Using VASP at the r2SCAN level, I obtained the formation energy, density of states near the Fermi level and lattice parameter a of 9 crystals of space group P3m1 that contain carbon, as listed below. The mean atomic mass is not a result of my calculations. It follows directly from the formula.

| crystal | formation energy (eV/atom) | DOS within 0.2 eV of the Fermi level (states/eV per atom) | mean atomic mass (u) | a (Å) |
|---|---|---|---|---|
| HfGeSnC | 0.426 | 0.47 | 95.5 | 3.417 |
| Si3Ge4C | 0.326 | 0.08 | 48.3 | 3.748 |
| TaWC2 | 0.218 | 0.55 | 97.2 | 3.281 |
| HfTa2SiC4 | -0.183 | 0.18 | 77.1 | 3.385 |
| Nb3WMo2C3 | -0.378 | 0.35 | 76.7 | 3.100 |
| Nb2CN | -0.422 | 0.65 | 53.0 | 3.303 |
| TiNbC | -0.671 | 0.94 | 50.9 | 3.084 |
| HfTiNb2C2N2 | -1.210 | 0.20 | 58.0 | 3.073 |
| HfTiCN | -1.336 | 0.34 | 63.1 | 3.089 |

Crystals with a higher formation energy mostly have a larger lattice parameter a as well. One counterexample is HfGeSnC compared with Si3Ge4C. Its formation energy is higher (0.426 eV/atom versus 0.326 eV/atom), while its lattice parameter a is smaller (3.417 Å versus 3.748 Å).

The lattice parameter a is largest for Si3Ge4C, with 3.748 Å, and smallest for HfTiNb2C2N2, with 3.073 Å. Averaged over the 3 crystals that contain titanium, the lattice parameter a is 3.082 Å. The remaining crystals average 3.372 Å.

Whether all of these crystals can be made is not something these calculations show, and some exist only on paper.